This table covers 13 crystals that contain oxygen. For each crystal it gives the volume per atom and minimum optical phonon frequency. The values come from calculations with SevenNet-l3i5 in SevenNet 0.13.0.

```
crystal             volume per atom (Å³)  min. optical phonon at Γ (cm⁻¹)
ZrPbBi2O6 (I-42m)                  16.27                             -259
SnO2 (P4_2/mnm)                    12.61                              112
TaNb3O8 (Cmmm)                     12.25                               63
TaSn2BiO6 (Fm-3m)                  15.61                             -220
K2TaSbO6 (P4/mmm)                  13.03                               21
Sc3AlCu2O8 (R-3m)                  11.54                              -52
SrCaRu2O6 (I-42m)                  12.18                             -121
Sc2O3 (P-3m1)                      11.30                              169
ScTaSn2O6 (Pmm2)                   14.19                             -131
MgCdSn2O6 (R3)                     12.60                              110
InRePb2O6 (Fm-3m)                  13.97                             -147
HfSnPb2O6 (P4/mmm)                 14.19                             -101
TiC2O6 (C222)                      11.42                              -86
```

Crystals with a larger volume per atom mostly have a lower minimum optical phonon frequency. Compare SnO2 with TiC2O6. SnO2 has a volume per atom of 12.61 Å³, TiC2O6 one of 11.42 Å³. Still, SnO2 has a higher minimum optical phonon frequency, with 112 cm⁻¹ against -86 cm⁻¹. Check the phonon table for negative frequencies. Each one stands for an imaginary frequency. Their presence means that this form of the structure is not stable.